### Calculated density of states near the Fermi level and degree of spin polarisation near the Fermi level of crystals of three elements

Below are 9 crystals of three elements. Their density of states near the Fermi level and degree of spin polarisation near the Fermi level were calculated with PBEsol. The program was GPAW 26.7.0. The mean atomic mass is not a result of the calculations. It follows from the formula.

| crystal | DOS within 0.2 eV of the Fermi level (states/eV per atom) | mean atomic mass (u) | degree of spin polarisation (%) |
|---|---|---|---|
| MnAsO3 (R3m) | 0.1 | 36 | 100.0 |
| CoPdB (Fmmm) | 0.9 | 59 | 46.0 |
| BaMn2P2 (I4/mmm) | 0.6 | 62 | 37.2 |
| Fe3Co2Pd (P4/mmm) | 0.7 | 65 | 55.2 |
| ZrMnNi2 (Amm2) | 0.8 | 66 | 7.8 |
| MnRhGe (P-62m) | 0.5 | 77 | 42.8 |
| CrWSe6 (P4/mmm) | 1.0 | 89 | 39.4 |
| Co2PtRh (P2/m) | 1.4 | 104 | 57.6 |
| FeNi2Pt2 (Imm2) | 1.1 | 113 | 55.9 |

The highest degree of spin polarisation near the Fermi level in the table belongs to MnAsO3, at 100.0 %. The lowest belongs to ZrMnNi2, at 7.8 %. In this table the degree of spin polarisation near the Fermi level and the density of states near the Fermi level show no clear relation.